# Volume per atom, bulk modulus and Young's modulus of crystals that contain rubidium

For 16 crystals that contain rubidium, the volume per atom, bulk modulus and Young's modulus were calculated with PBEsol using VASP, and the results are collected in the table below.

```json
[
  {"crystal": "Rb4PdPtC4", "structure": "C2/m", "volume per atom (Å³)": 25.8, "bulk modulus (GPa)": 38, "Young's modulus (GPa)": 43},
  {"crystal": "Rb2KAsF6", "structure": "Fm-3m", "volume per atom (Å³)": 18.7, "bulk modulus (GPa)": 36, "Young's modulus (GPa)": 27},
  {"crystal": "RbBiSe2", "structure": "R-3m", "volume per atom (Å³)": 31.4, "bulk modulus (GPa)": 35, "Young's modulus (GPa)": 50},
  {"crystal": "Rb3KF4", "structure": "Pm-3m", "volume per atom (Å³)": 21.3, "bulk modulus (GPa)": 30, "Young's modulus (GPa)": 39},
  {"crystal": "RbPb2AsBr2", "structure": "P-6m2", "volume per atom (Å³)": 32.5, "bulk modulus (GPa)": 30, "Young's modulus (GPa)": 35},
  {"crystal": "RbF", "structure": "rock salt", "volume per atom (Å³)": 22.1, "bulk modulus (GPa)": 30, "Young's modulus (GPa)": 38},
  {"crystal": "RbLiS", "structure": "P6_3/mmc", "volume per atom (Å³)": 24.4, "bulk modulus (GPa)": 28, "Young's modulus (GPa)": 47},
  {"crystal": "RbO2", "structure": "I4/mmm", "volume per atom (Å³)": 18.8, "bulk modulus (GPa)": 26, "Young's modulus (GPa)": 21},
  {"crystal": "CsRbNaYCl6", "structure": "F-43m", "volume per atom (Å³)": 29.8, "bulk modulus (GPa)": 21, "Young's modulus (GPa)": 28},
  {"crystal": "Rb2K2ZnP2", "structure": "R3m", "volume per atom (Å³)": 35.3, "bulk modulus (GPa)": 17, "Young's modulus (GPa)": 21},
  {"crystal": "Rb4ZnP2", "structure": "R-3m", "volume per atom (Å³)": 37.1, "bulk modulus (GPa)": 16, "Young's modulus (GPa)": 20},
  {"crystal": "Rb4HfSe4", "structure": "P-43m", "volume per atom (Å³)": 36.7, "bulk modulus (GPa)": 16, "Young's modulus (GPa)": 19},
  {"crystal": "RbBr", "structure": "rock salt", "volume per atom (Å³)": 40.1, "bulk modulus (GPa)": 14, "Young's modulus (GPa)": 18},
  {"crystal": "Rb2ZrCl6", "structure": "Fm-3m", "volume per atom (Å³)": 28.6, "bulk modulus (GPa)": 13, "Young's modulus (GPa)": 17},
  {"crystal": "RbAg2I3", "structure": "Cmcm", "volume per atom (Å³)": 37.2, "bulk modulus (GPa)": 13, "Young's modulus (GPa)": 15},
  {"crystal": "Rb3Sb", "structure": "P6_3/mmc", "volume per atom (Å³)": 47.6, "bulk modulus (GPa)": 11, "Young's modulus (GPa)": 14}
]
```

The bulk modulus and the volume per atom broadly move in opposite directions: entries whose bulk modulus is higher mostly have a volume per atom that is smaller. RbBiSe2 and RbO2 illustrate an exception: the bulk modulus of RbBiSe2 (35 GPa) is higher than that of RbO2 (26 GPa), but the volume per atom of RbBiSe2 (31.4 Å³) is larger than that of RbO2 (18.8 Å³). At 47.6 Å³, the volume per atom of Rb3Sb exceeds that of every other entry, and at 18.7 Å³, the volume per atom of Rb2KAsF6 is below all the rest.